**Elastic constant C13, elastic constant C12 and minimum optical phonon frequency of crystals that contain tellurium from calculation**

In a series of VASP calculations with rVV10, the elastic constant C13, elastic constant C12 and minimum optical phonon frequency were determined for 8 crystals that contain tellurium, and the table summarizes the outcome.

```
crystal   structure  C13 (GPa)  C12 (GPa)  min. optical phonon at Γ (cm⁻¹)
WTe2            R3m         16      26.56                           115.16
ZrTe2     CdI2 type         15      16.11                            95.99
ScSiTe3       P-31m         13      19.73                            54.08
Hf3Te5Se         R3         12      15.68                            52.71
MoTeSe       P6_3mc         15      34.98                            23.35
WTe2       P6_3/mmc         14      26.29                            20.57
Ga4TeSe3       P3m1         14      18.56                            17.89
Ga2Te2Se       R-3m         29      39.42                           -85.18
```

The calculated elastic constant C13 reaches its largest value for Ga2Te2Se, namely 29 GPa, and its smallest for Hf3Te5Se, namely 12 GPa. As a rule, though not without exceptions, the crystals with a higher elastic constant C13 are also those with a higher elastic constant C12. One pair that departs from this trend is ZrTe2 and ScSiTe3. Although the elastic constant C13 of ZrTe2 is higher (15 GPa compared with 13 GPa), its elastic constant C12 of 16.11 GPa is lower than the 19.73 GPa found for ScSiTe3. The table below gives the computed phonon frequencies. By convention, an imaginary frequency is entered as a negative number, and its appearance shows that the structure is not stable in this form.